Below are 11 crystals of space group C2/m with their mean nearest-neighbour distance and density. The values come from calculations with PET-OMat-S, run in UPET 0.3.1. The column for mean atomic mass follows directly from each formula.

```json
[
  {"crystal": "Si7C", "mean nearest-neighbour distance (Å)": 2.168, "mean atomic mass (u)": 26.08, "density (g/cm³)": 2.291},
  {"crystal": "Na2FeCoF6", "mean nearest-neighbour distance (Å)": 2.129, "mean atomic mass (u)": 27.47, "density (g/cm³)": 3.747},
  {"crystal": "NaMnO2", "mean nearest-neighbour distance (Å)": 2.071, "mean atomic mass (u)": 27.48, "density (g/cm³)": 4.025},
  {"crystal": "Ti3O5", "mean nearest-neighbour distance (Å)": 1.952, "mean atomic mass (u)": 27.95, "density (g/cm³)": 4.184},
  {"crystal": "Al3Cu4", "mean nearest-neighbour distance (Å)": 2.559, "mean atomic mass (u)": 47.88, "density (g/cm³)": 6.034},
  {"crystal": "SrCa5", "mean nearest-neighbour distance (Å)": 3.932, "mean atomic mass (u)": 48.00, "density (g/cm³)": 1.809},
  {"crystal": "Na6ZnSn2", "mean nearest-neighbour distance (Å)": 2.997, "mean atomic mass (u)": 48.97, "density (g/cm³)": 2.805},
  {"crystal": "Ta3NbC4", "mean nearest-neighbour distance (Å)": 2.235, "mean atomic mass (u)": 85.47, "density (g/cm³)": 12.585},
  {"crystal": "Cu2Pd5", "mean nearest-neighbour distance (Å)": 2.668, "mean atomic mass (u)": 94.17, "density (g/cm³)": 10.851},
  {"crystal": "WMo3", "mean nearest-neighbour distance (Å)": 2.741, "mean atomic mass (u)": 117.92, "density (g/cm³)": 12.327},
  {"crystal": "Pb6SeS5", "mean nearest-neighbour distance (Å)": 2.997, "mean atomic mass (u)": 123.54, "density (g/cm³)": 7.439}
]
```

The mean nearest-neighbour distance and the mean atomic mass tend to rise together. A larger mean nearest-neighbour distance mostly goes with a higher mean atomic mass. One exception is Si7C. It has a larger mean nearest-neighbour distance than Ti3O5 (2.168 Å against 1.952 Å), but a lower mean atomic mass (26.08 u against 27.95 u). The largest value of the mean nearest-neighbour distance is 3.932 Å, for SrCa5. The smallest is 1.952 Å, for Ti3O5.